With HSE06 in PySCF 2.15.1, the band gaps were calculated for 10 crystals that contain tin, and the table collects the results. The geometries come from an earlier relaxation with PBE. The mean atomic mass is not a result of the calculations but follows from the formula.

| crystal | band gap (eV) | mean atomic mass (u) |
|---|---|---|
| SnSiO4 (F-43m) | 4.404 | 35 |
| SnPbO3 (cubic perovskite) | 2.200 | 75 |
| GeSnO4 (Cmmm) | 2.022 | 43 |
| ZnSnP2 (P-4m2) | 1.159 | 62 |
| SiSn (P-6m2) | 0.609 | 73 |
| Sn2Pb2SeS3 (R3m) | 0.406 | 103 |
| Si3Sn5 (P-43m) | 0.341 | 85 |
| Si3GeSn4 (Cm) | 0.228 | 79 |
| ZnSnSb2 (P-4m2) | 0.000 | 107 |
| SiSn3 (P6_3mc) | 0.000 | 96 |

For the 3 crystals that contain oxygen, the band gap averages 2.875 eV. The remaining crystals average 0.392 eV. On the whole, the mean atomic mass falls as the band gap rises, though not in every case. The tendency does not hold for SnPbO3 and ZnSnP2: the band gap of SnPbO3 is larger (2.200 eV against 1.159 eV), but its mean atomic mass, 75 u, is higher than that of ZnSnP2, 62 u. The comparison of Sn2Pb2SeS3 with Si3GeSn4 runs counter to the tendency as well: a larger band gap, 0.406 eV as opposed to 0.228 eV, goes with a mean atomic mass that is higher, 103 u as opposed to 79 u.